Table of defect formation energy and maximum gap near the Fermi level for point defects in crystals that contain silver

Below are 7 point defects in crystals that contain silver with their defect formation energy and maximum gap near the Fermi level. All values were calculated with PBEsol using SIESTA 5.4.2.

| crystal | crystal structure | defect | defect formation energy (eV) | max. gap near the Fermi level (eV) |
|---|---|---|---|---|
| Li4AgF5 | C2/m | Li vacancy (6-fold site), cell of 29 atoms | 5.10 | 3.169 |
| TaAgO3 | R-3c | Ta vacancy, cell of 39 atoms | 13.67 | 1.386 |
| Al2CuAgSe4 | I-4 | Al vacancy (site 1 of 2), cell of 31 atoms | 3.39 | 1.240 |
| CrAgS2 | R3m | S vacancy (6-fold site), cell of 27 atoms | 2.21 | 0.548 |
| GaCd2AgSe4 | Pmn2_1 | Se vacancy (site 2 of 3), cell of 31 atoms | 2.18 | 0.847 |
| AgSbS2 | C2/c | Ag-on-S antisite (next to 2 Ag and 1 Sb), cell of 32 atoms | 2.18 | 0.590 |
| Cs2YAgBr6 | Fm-3m | Br vacancy, cell of 29 atoms | 3.98 | 1.231 |

The tendency is clear but not strict: a higher defect formation energy usually means a larger maximum gap near the Fermi level. Compare the S vacancy in CrAgS2 with the Se vacancy in GaCd2AgSe4: defect formation energy 2.21 eV against 2.18 eV, maximum gap near the Fermi level 0.548 eV against 0.847 eV. The defect formation energy of the S vacancy in CrAgS2 is higher, yet its maximum gap near the Fermi level is smaller.

Convention: defects are neutral, and the reference for added or removed atoms is the pure elements.